# Volume per atom and lattice parameter c for crystals of space group Pmn2_1

The values in the table are not measured but calculated: volume per atom and lattice parameter c for 7 crystals of space group Pmn2_1, obtained with HISS in the unnamed code. The mean atomic mass is not a result of the calculations. It follows directly from the chemical formula.

```
crystal	mean atomic mass (u)	volume per atom (Å³)	c (Å)
FeAg2GeSe4	83	25.1	6.834
IrGeP	99	15.5	6.063
PdPtSi2	89	14.6	5.985
GdYSc2O6	43	12.3	5.437
NbVO4	35	12.3	4.894
VSnO4	39	11.9	4.853
TiVO4	27	10.9	4.746
```

Of the crystals in the table, FeAg2GeSe4 has the largest volume per atom, 25.1 Å³, and TiVO4 the smallest, 10.9 Å³. On the whole, a larger lattice parameter c goes with a larger volume per atom in this table. The 4 crystals that contain oxygen have a mean volume per atom of 11.9 Å³. The others have a mean of 18.4 Å³.